Electron affinity, ionisation energy and band gap of films that contain tin

20 films that contain tin were calculated with PBEsol in GPAW. The table gives their electron affinity, ionisation energy and band gap.

| crystal | crystal structure | film | electron affinity (eV) | ionisation energy (eV) | band gap (eV) |
|---|---|---|---|---|---|
| SiGe2Sn(10-10) | P6_3mc | 7.1 Å, H-capped | 3.81 | 4.5 | 0.7 |
| In2SiSnO7(010) | Cm | 8.9 Å | 4.92 | 7.1 | 2.1 |
| SnPb2Se3(100) | I4/mmm | 8.6 Å | 3.90 | 4.5 | 0.6 |
| Zn2GeSn2O8(100) | C2/m | 15.6 Å | 5.51 | 7.3 | 1.8 |
| Si3Sn(100) | Pmma | 4.0 Å, H-capped | 3.22 | 5.0 | 1.8 |
| HfSnS4(100) | P2_1 | 18.6 Å | 5.85 | 6.5 | 0.6 |
| Ge2SnC3(010) | Imm2 | 20.0 Å, H-capped | 2.78 | 4.2 | 1.4 |
| MgSnN2(11-20) | P3m1 | 6.8 Å | 4.74 | 5.2 | 0.5 |
| SnPbTe2(110) | P4/mmm | 12.7 Å | 3.69 | 4.2 | 0.5 |
| SnS2(110) | I-42d | 12.2 Å | 5.00 | 6.5 | 1.5 |
| Na4SnS4(001) | P-42_1c | 13.9 Å | 3.85 | 5.9 | 2.1 |
| Mg2SnS3(010) | Immm | 5.5 Å | 2.88 | 4.9 | 2.0 |
| Cd2SnTeSe2(11-20) | P3m1 | 4.2 Å | 3.42 | 5.3 | 1.9 |
| Ge2SnO6(001) | C2/c | 10.6 Å | 6.04 | 7.2 | 1.2 |
| SnPbSeS(11-20) | R3m | 6.3 Å | 4.00 | 4.3 | 0.3 |
| Ge2SnSe3(010) | Cm | 6.0 Å | 4.06 | 4.7 | 0.6 |
| MgSn2Br6(10-10) | P-31m | 18.5 Å | 4.01 | 5.9 | 1.8 |
| SiGeSn2O8(100) | Cmm2 | 9.6 Å | 6.12 | 7.1 | 0.9 |
| PbSnS2(110) | P4/mmm | 11.8 Å | 3.30 | 4.2 | 1.0 |
| VSnO4(100) | Cmmm | 13.0 Å | 6.34 | 6.6 | 0.2 |

As a rule, the entries with larger electron affinities also show higher ionisation energies. Counterexample: SnPbSeS(11-20), electron affinity 4.00 eV, ionisation energy 4.3 eV, against Si3Sn(100), electron affinity 3.22 eV, ionisation energy 5.0 eV. The electron affinity is larger for SnPbSeS(11-20), the ionisation energy lower. Similar electron affinity does not mean similar ionisation energy: SnPbSeS(11-20) and MgSn2Br6(10-10) have 4.00 eV and 4.01 eV, yet 4.3 eV and 5.9 eV.